## Crystals that contain niobium: density of states near the Fermi level, density and Fermi velocity

For 7 crystals that contain niobium, the density of states near the Fermi level, density and Fermi velocity were computed at the PBEsol level with GPAW. The table gives the results.

| crystal | DOS within 0.2 eV of the Fermi level (states/eV per atom) | density (g/cm³) | mean Fermi velocity (×10⁵ m/s) |
|---|---|---|---|
| TiNbCu2 (P4mm) | 0.54 | 7.77 | 3.52 |
| NbMnAs2 (P-3m1) | 0.60 | 7.82 | 3.02 |
| NbCrGe (P3m1) | 0.77 | 7.85 | 3.08 |
| NbAlAgRu (I-4m2) | 0.99 | 8.82 | 3.19 |
| NbCd3 (Cu3Au type) | 0.41 | 9.49 | 4.88 |
| TaNb (Cmmm) | 1.38 | 12.92 | 5.38 |
| NbW3 (Cmmm) | 0.41 | 16.66 | 7.49 |

NbW3 reaches the highest density in the table (16.66 g/cm³), while TiNbCu2 has the lowest (7.77 g/cm³). The Fermi velocity and the density tend to move together. Where the Fermi velocity is higher, the density is mostly higher too. An exception appears between TiNbCu2 (Fermi velocity 3.52 ×10⁵ m/s, density 7.77 g/cm³) and NbCrGe (Fermi velocity 3.08 ×10⁵ m/s, density 7.85 g/cm³). The Fermi velocity is higher for TiNbCu2, but its density is lower.